Calculated shear modulus, bulk modulus and Poisson's ratio for crystals of space group P6_3/mmc

We calculated the shear modulus, bulk modulus and Poisson's ratio of 15 crystals of space group P6_3/mmc with MACE-MPA-0, using MACE. The results are shown in the table below.

| crystal | shear modulus (GPa) | bulk modulus (GPa) | Poisson's ratio |
|---|---|---|---|
| TaB2 | 236.38 | 337.76 | 0.22 |
| RbBiTe2 | 11.62 | 20.54 | 0.26 |
| AlN | 124.53 | 222.92 | 0.26 |
| HfMnSi | 70.06 | 128.82 | 0.27 |
| Ta4Al3C6 | 146.37 | 269.54 | 0.27 |
| AlCuO2 | 73.93 | 168.09 | 0.31 |
| ThAl3 | 42.35 | 98.29 | 0.31 |
| Sn | 15.97 | 38.92 | 0.32 |
| GaCuO2 | 50.71 | 131.00 | 0.33 |
| Cr2AlSi | 45.80 | 125.94 | 0.34 |
| InCuO2 | 32.05 | 109.05 | 0.37 |
| In2CuSn3 | 11.02 | 42.69 | 0.38 |
| Ga2W | 30.94 | 133.58 | 0.39 |
| RbF | 5.09 | 24.35 | 0.40 |
| CuAg2Sn3 | 10.75 | 53.42 | 0.41 |

- Comparing any two crystals in the table, the one with the higher bulk modulus will usually have the higher shear modulus too. This is a general pattern rather than a rule without exceptions.
- Ga2W does not follow this pattern. Its bulk modulus of 133.58 GPa is higher than the 125.94 GPa of Cr2AlSi, yet its shear modulus, 30.94 GPa, is lower than that of Cr2AlSi (45.80 GPa).
- Consider the series AlCuO2 168.09 GPa, GaCuO2 131.00 GPa, InCuO2 109.05 GPa. Only one element changes here, each time to the next one down the same group, and the bulk modulus goes down at each step.